Here are 11 crystals that contain gold. Their densities of states near the Fermi level were calculated with LDA in FLEUR MaX-R8.1. All structures had been relaxed with PBEsol before these runs. The mean atomic mass needs no calculation, just the formula.

```json
[
  {"crystal": "Li2AuGe", "structure": "F-43m", "mean atomic mass (u)": 70.87, "DOS within 0.2 eV of the Fermi level (states/eV per atom)": 0.257},
  {"crystal": "Ag3Au3Sn2", "structure": "Pmm2", "mean atomic mass (u)": 143.99, "DOS within 0.2 eV of the Fermi level (states/eV per atom)": 0.272},
  {"crystal": "Ga3Au", "structure": "Fm-3m", "mean atomic mass (u)": 101.53, "DOS within 0.2 eV of the Fermi level (states/eV per atom)": 0.321},
  {"crystal": "NiAgAu2Sn4", "structure": "P2/m", "mean atomic mass (u)": 129.42, "DOS within 0.2 eV of the Fermi level (states/eV per atom)": 0.367},
  {"crystal": "AuPd5Sn2", "structure": "Amm2", "mean atomic mass (u)": 120.81, "DOS within 0.2 eV of the Fermi level (states/eV per atom)": 0.373},
  {"crystal": "In3Au", "structure": "Immm", "mean atomic mass (u)": 135.36, "DOS within 0.2 eV of the Fermi level (states/eV per atom)": 0.393},
  {"crystal": "AgAuSn6Bi2", "structure": "P2", "mean atomic mass (u)": 143.51, "DOS within 0.2 eV of the Fermi level (states/eV per atom)": 0.406},
  {"crystal": "AuSn4", "structure": "Ccce", "mean atomic mass (u)": 134.36, "DOS within 0.2 eV of the Fermi level (states/eV per atom)": 0.445},
  {"crystal": "LuAu", "structure": "CsCl type", "mean atomic mass (u)": 185.97, "DOS within 0.2 eV of the Fermi level (states/eV per atom)": 0.480},
  {"crystal": "AuSn2", "structure": "fluorite", "mean atomic mass (u)": 144.80, "DOS within 0.2 eV of the Fermi level (states/eV per atom)": 0.538},
  {"crystal": "Ta3Au", "structure": "Pm-3n", "mean atomic mass (u)": 184.95, "DOS within 0.2 eV of the Fermi level (states/eV per atom)": 1.391}
]
```

At 1.391 states/eV per atom, the density of states near the Fermi level of Ta3Au is the highest here. The density of states near the Fermi level of Li2AuGe, 0.257 states/eV per atom, is the lowest. Crystals with a higher density of states near the Fermi level mostly have a higher mean atomic mass too. An exception: AuPd5Sn2 has a higher density of states near the Fermi level than Ag3Au3Sn2 (0.373 states/eV per atom, 0.272 states/eV per atom), and still its mean atomic mass is lower (120.81 u, 143.99 u).